**Calculated Poisson's ratio, volume per atom and density for crystals of three elements**

The table below lists the Poisson's ratio, volume per atom and density of 9 crystals of three elements, all calculated with MACE-MPA-0 in MACE.

```
crystal           structure  Poisson's ratio  volume per atom (Å³)  density (g/cm³)
NiPdGe2              P2_1/m            0.335                 15.15            8.506
Li12BiSb3             Pm-3m            0.169                 17.96            3.800
Ga5P4N                  R3m            0.295                 19.01            4.250
SrTaO3     cubic perovskite            0.327                 13.40            7.848
CoNiPd                 I4mm            0.296                 12.58            9.858
PdPt3S4                Fmmm            0.390                 19.16            8.883
Si2Bi2O7              Fd-3m            0.325                 11.17            7.920
MgZn2Se3               P3m1            0.316                 24.91            4.354
CaZrSi2                Amm2            0.213                 19.89            3.912
```

Of all the crystals here, Li12BiSb3 has the lowest Poisson's ratio, 0.169, and PdPt3S4 the highest, 0.390. Crystals with a higher density mostly have a higher Poisson's ratio as well, though not in every case. This does not hold for CoNiPd and SrTaO3, though: the density of CoNiPd is higher (9.858 g/cm³ compared with 7.848 g/cm³), yet its Poisson's ratio is lower than that of SrTaO3 (0.296 compared with 0.327). 3 of the crystals contain palladium. Their Poisson's ratio averages 0.340, while the others come to 0.274.